## Computed values of mean nearest-neighbour distance and density for crystals that contain silicon

The following table gives 9 crystals that contain silicon together with their mean nearest-neighbour distance and density, as obtained from PET-OMAD-S calculations run in UPET. The mean atomic mass was not obtained from the calculations but simply worked out from each formula.

| crystal | mean nearest-neighbour distance (Å) | mean atomic mass (u) | density (g/cm³) |
|---|---|---|---|
| MgSiN2 (I-42d) | 1.84 | 20.10 | 3.1 |
| Si5GeC6 (P3m1) | 1.89 | 23.76 | 3.7 |
| Si3C (P2/m) | 1.95 | 24.07 | 2.7 |
| HfSiGe2N4O2 (P1) | 1.76 | 43.99 | 5.0 |
| Si4Ge3Sn (Pm-3m) | 2.65 | 56.12 | 5.0 |
| ZrVSi (P4/nmm) | 2.59 | 56.75 | 5.9 |
| Ti2CdSi (Imma) | 2.68 | 59.06 | 6.2 |
| La3Ag3Si2Ge (P-6) | 2.85 | 96.57 | 7.3 |
| HgSiBi2 (P3m1) | 2.74 | 161.66 | 7.9 |

The mean nearest-neighbour distance follows the mean atomic mass fairly well here. In most pairs of crystals, the one with the higher mean atomic mass also has the larger mean nearest-neighbour distance. One exception is worth pointing out: HfSiGe2N4O2 has a higher mean atomic mass than Si5GeC6 (43.99 u against 23.76 u), but its mean nearest-neighbour distance is smaller, 1.76 Å compared with 1.89 Å.